Calculated substitution energy and change in volume per atom for point defects in crystals that contain tin

We calculated the substitution energy and change in volume per atom of 13 point defects in crystals that contain tin with PET-OMat-S+D3(BJ), using UPET. The table collects the results.

| crystal | crystal structure | defect | substitution energy (eV) | change in volume (%) |
|---|---|---|---|---|
| HfSnS4 | Imma | Sb-doped, cell of 24 atoms | 1.84 | 7.198 |
| TiSnF8 | Cmmm | Pb-doped, cell of 40 atoms | 7.28 | 4.272 |
| Si5SnC6 | Cm | B-doped, cell of 24 atoms | 1.54 | 1.803 |
| Ge2SnO6 | C2/c | Bi-doped, cell of 36 atoms | 2.28 | 1.526 |
| SnSeS | P3m1 | Te-doped, cell of 36 atoms | 0.60 | 1.198 |
| SiGeSnN4 | Cc | In-doped, cell of 28 atoms | 1.17 | 0.857 |
| SnS2 | P6_3mc | Te-doped, cell of 54 atoms | 1.56 | 0.416 |
| Sn3Se5S | P3m1 | Cl-doped, cell of 36 atoms | -0.72 | 0.288 |
| Sr2ZrSnO6 | I4/m | Bi-doped, cell of 30 atoms | 5.58 | -0.052 |
| ZrTiSn2O6 | R3m | Hf-doped, cell of 40 atoms | -0.38 | -0.369 |
| BaSnO3 | cubic perovskite | Sr-doped, cell of 40 atoms | 0.04 | -0.663 |
| TiSn3Se5S3 | P3m1 | Ga-doped, cell of 36 atoms | 0.45 | -1.489 |
| Cu2ZnSnS4 | I-42m | Al-doped, cell of 32 atoms | -1.66 | -1.862 |

The substitution energy ranges from -1.66 eV for Al-doped Cu2ZnSnS4 up to 7.28 eV for Pb-doped TiSnF8. Crystals with a larger change in volume per atom mostly have a higher substitution energy too. Compare B-doped Si5SnC6 and Bi-doped Sr2ZrSnO6. The change in volume per atom of B-doped Si5SnC6 is larger, 1.803 % against -0.052 %, but its substitution energy is lower: 1.54 eV against 5.58 eV. Compare Cl-doped Sn3Se5S with Ga-doped TiSn3Se5S3 as well. The change in volume per atom is larger for Cl-doped Sn3Se5S (0.288 %) than for Ga-doped TiSn3Se5S3 (-1.489 %), and still the substitution energy of Cl-doped Sn3Se5S is lower: -0.72 eV against 0.45 eV. The 6 crystals that contain sulfur have a mean substitution energy of 0.35 eV. The others average 2.50 eV. The energies are for neutral defects, and the reference for added or removed atoms is the pure elements.